For 12 crystals that contain oxygen, the formation energy and density of states near the Fermi level were computed with PBE+D3(BJ). The program used was VASP 6.6.1. The table summarises the results. The column of mean atomic masses requires no calculation of this kind, since it is determined by the formula alone.

| crystal | formation energy (eV/atom) | DOS within 0.2 eV of the Fermi level (states/eV per atom) | mean atomic mass (u) |
|---|---|---|---|
| HgBiO2 (P6_3/mmc) | -0.647 | 0.567 | 110.4 |
| HgPbO2 (Pmma) | -0.621 | 0.217 | 109.9 |
| GaHgO2 (P4mm) | -0.616 | 0.369 | 75.6 |
| TaNbS2O2 (Cm) | -1.722 | 0.428 | 61.7 |
| Sr2FeBr2O2 (I4/mmm) | -2.165 | 0.267 | 60.4 |
| WMoC2O2 (Cm) | -0.221 | 0.301 | 56.0 |
| GaInO2 (R3m) | -1.243 | 0.122 | 54.1 |
| Mg2HgSnO4 (R3m) | -1.774 | 0.036 | 54.0 |
| ZnCuSn2O4 (I4mm) | -0.976 | 0.216 | 53.8 |
| Mg2HgGeO4 (R3m) | -1.705 | 0.255 | 48.2 |
| Sc4CCl4O (P2/m) | -2.113 | 0.307 | 35.0 |
| V2CO2 (I-4m2) | -1.228 | 0.760 | 29.2 |

In this table, formation energy and density of states near the Fermi level show no clear relation to each other. It is useful to divide the table into two groups. For the 3 crystals that contain carbon, the mean density of states near the Fermi level is 0.456 states/eV per atom. For the other crystals it is 0.275 states/eV per atom. Among these crystals, the density of states near the Fermi level is highest for V2CO2 and lowest for Mg2HgSnO4, with values of 0.760 states/eV per atom and 0.036 states/eV per atom respectively.